# Density of states near the Fermi level, shear modulus and density of crystals that contain vanadium: calculated values

The table below lists the density of states near the Fermi level, shear modulus and density of 12 crystals that contain vanadium. All values were calculated with PBEsol in the unnamed code. Whether each of these crystals can be made is not settled by calculations of this type, and some have so far been described only on paper.

| crystal | DOS within 0.2 eV of the Fermi level (states/eV per atom) | shear modulus (GPa) | density (g/cm³) |
|---|---|---|---|
| VAlO3 (cubic perovskite) | 0.6 | 112.8 | 4.531 |
| Nb2VSi6 (C222) | 0.4 | 147.9 | 5.420 |
| Ba2VMnO6 (P4/mmm) | 0.2 | 111.8 | 6.689 |
| V7Fe (I4/mmm) | 1.1 | 55.4 | 6.893 |
| V7Co (I4/mmm) | 0.9 | 70.3 | 6.937 |
| V2InN (P6_3/mmc) | 0.8 | 92.1 | 7.491 |
| Nb2VNi (Ama2) | 1.3 | 85.9 | 8.324 |
| HfVN2 (R3m) | 0.7 | 70.3 | 8.543 |
| VMo3 (Immm) | 0.5 | 114.2 | 9.570 |
| TaNbVC3 (I4mm) | 0.4 | 216.7 | 9.630 |
| TaNbVN3 (Amm2) | 0.1 | 240.9 | 10.215 |
| Ta3VCN3 (P3m1) | 0.4 | 223.6 | 13.098 |

In general, the shear modulus tends to be lower where the density of states near the Fermi level is higher. A counterexample is provided by Nb2VSi6 and Ba2VMnO6. With a density of states near the Fermi level of 0.4 states/eV per atom, Nb2VSi6 exceeds the 0.2 states/eV per atom of Ba2VMnO6 in this respect, yet its shear modulus is higher: 147.9 GPa, as opposed to 111.8 GPa for Ba2VMnO6. The shear modulus ranges from 55.4 GPa for V7Fe to 240.9 GPa for TaNbVN3.